Computed density of states near the Fermi level and defect formation energy for point defects in crystals that contain germanium

Below are the density of states near the Fermi level and defect formation energy of 16 point defects in crystals that contain germanium. All values come from calculations with PBEsol in SIESTA.

```
crystal     crystal structure                                                      defect  DOS within 0.4 eV of the Fermi level (states/eV per atom)  defect formation energy (eV)
Fe6Ge2B                 P-62m                         Fe-on-Ge antisite, cell of 27 atoms                                                       0.72                         1.259
HfNi2PdGe2               P4mm                         Ni-on-Hf antisite, cell of 24 atoms                                                       0.72                         1.363
TiTaSiGe                 Pmm2                  Si vacancy (8-fold site), cell of 31 atoms                                                       0.57                         2.396
TiSiGe                   F222        Ti vacancy (next to 4 Ge and 6 Si), cell of 35 atoms                                                       0.43                         3.655
Ca2Pd3Ge                 R-3m                                Ca vacancy, cell of 23 atoms                                                       0.33                         1.853
WSiGe                    Cmmm  Si-on-W antisite (next to 4 Ge and 6 Si), cell of 36 atoms                                                       0.27                         4.051
WGe2                   I4/mmm                            H interstitial, cell of 28 atoms                                                       0.26                         0.957
Li2AuGe                 F-43m                         Li-on-Au antisite, cell of 32 atoms                                                       0.25                         0.687
Si4GeSn5                  R3m                           Li interstitial, cell of 31 atoms                                                       0.23                        −0.055
Ge11Sn5                  Pmm2                  Sn vacancy (site 1 of 3), cell of 31 atoms                                                       0.22                         2.052
Pt2SiGe                  P4mm                         Pt-on-Ge antisite, cell of 32 atoms                                                       0.22                         0.760
Si3GeC2                  P3m1                           Si interstitial, cell of 25 atoms                                                       0.20                         0.677
Ge3C                     P3m1                                 C vacancy, cell of 35 atoms                                                       0.19                        −1.044
MoSiGe                   I4mm                            O interstitial, cell of 28 atoms                                                       0.18                         0.218
Ge3Pb                   P-4m2                         Ge-on-Pb antisite, cell of 32 atoms                                                       0.12                         0.036
GeSn                 wurtzite                         Ge-on-Sn antisite, cell of 36 atoms                                                       0.07                         0.118
```

Where the defect formation energy is higher, the density of states near the Fermi level is usually higher too. Compare the Si-on-W antisite in WSiGe and the Fe-on-Ge antisite in Fe6Ge2B. Although the defect formation energy of the Si-on-W antisite in WSiGe is higher (4.051 eV against 1.259 eV), its density of states near the Fermi level (0.27 states/eV per atom) is lower than the 0.72 states/eV per atom of the Fe-on-Ge antisite in Fe6Ge2B. The defect formation energy ranges from −1.044 eV for the C vacancy in Ge3C to 4.051 eV for the Si-on-W antisite in WSiGe.